Carbon vacancies: calculated defect formation energy, outward shift of the neighbours and maximum shift of a host atom

Listed below are the defect formation energy, outward shift of the neighbours and maximum shift of a host atom of 9 carbon vacancies, as calculated using SevenNet-0 and the SevenNet 0.13.0 code.

\begin{tabular}{lrrrrr}
\hline
crystal & crystal structure & defect & defect formation energy (eV) & mean outward shift of neighbours (Å) & max. shift of a host atom (Å) \\
\hline
SiC & NiAs type & C vacancy, cell of 47 atoms & 0.2 & 0.18 & 0.18 \\
HfNbC2 & P4/mmm & C vacancy (next to 4 Hf and 2 Nb), cell of 31 atoms & 1.3 & 0.08 & 0.11 \\
TaNbC2 & R-3m & C vacancy, cell of 27 atoms & 0.5 & 0.08 & 0.09 \\
Ta2NbC3 & I4/mmm & C vacancy (next to 1 Nb and 5 Ta), cell of 29 atoms & 0.6 & 0.07 & 0.08 \\
Hf2W2C3 & R-3m & C vacancy (next to 3 Hf and 3 W), cell of 27 atoms & 0.9 & 0.06 & 0.14 \\
Zr3CN2 & P-3m1 & C vacancy, cell of 23 atoms & 1.9 & 0.06 & 0.06 \\
Ta4C3 & R3m & C vacancy (site 1 of 3), cell of 27 atoms & 1.0 & 0.01 & 0.06 \\
Si5GeC4 & Imm2 & C vacancy (site 1 of 2), cell of 29 atoms & 1.6 & -0.05 & 0.34 \\
Si6GeC5 & Cm & C vacancy (site 1 of 5), cell of 23 atoms & 1.6 & -0.08 & 0.62 \\
\hline
\end{tabular}

Crystals with a higher defect formation energy tend to have a smaller outward shift of the neighbours. Not all crystals follow this pattern. The defect formation energy is higher for the C vacancy in HfNbC2 (1.3 eV) than for the C vacancy in Hf2W2C3 (0.9 eV), whereas the outward shift of the neighbours of the C vacancy in HfNbC2 (0.08 Å) is larger than that of the C vacancy in Hf2W2C3 (0.06 Å). Averaged over the 3 crystals that contain tantalum, the defect formation energy is 0.7 eV, and over the others 1.2 eV. Among the crystals considered, the C vacancy in Zr3CN2 has the highest defect formation energy (1.9 eV) and the C vacancy in SiC the lowest (0.2 eV).

The energies of the neutral defects studied here correspond to the exchange of atoms with the pure elements.